# Films that contain chromium: calculated work function and net spin moment per atom

For 6 films that contain chromium, the work function and net spin moment per atom were calculated with AM05 using SIESTA, and the results are collected in the following table. The crystal structures used here had been relaxed beforehand with PBEsol.

| crystal | crystal structure | film | work function (eV) | net moment per atom (μB) |
|---|---|---|---|---|
| CrCuS2(11-20) | R3m | 6.9 Å | 4.73 | 0.75 |
| CrAgTe2(11-20) | P-3m1 | 4.2 Å | 4.68 | 0.75 |
| TiCr2S4(001) | C2/m | 10.6 Å | 4.66 | 0.40 |
| NbCrO4(100) | I-4m2 | 5.8 Å | 4.39 | 0.46 |
| Nb2MnCrP2(100) | Pmn2_1 | 7.0 Å | 3.80 | 0.54 |
| HfTaCrN3(010) | Imm2 | 8.7 Å | 2.77 | 0.28 |

Of the crystals listed, CrCuS2(11-20) has the largest work function (4.73 eV), while the smallest work function belongs to HfTaCrN3(010) (2.77 eV). Sorting the crystals by work function reveals a general tendency for the net spin moment per atom to be larger where the work function is larger. A counterexample is provided by TiCr2S4(001), whose work function of 4.66 eV is larger than the 3.80 eV of Nb2MnCrP2(100), while its net spin moment per atom of 0.40 μB is smaller than that of Nb2MnCrP2(100), which is 0.54 μB. For CrAgTe2(11-20) and TiCr2S4(001), the work function takes almost the same value (4.68 eV and 4.66 eV), whereas the net spin moment per atom clearly does not (0.75 μB and 0.40 μB).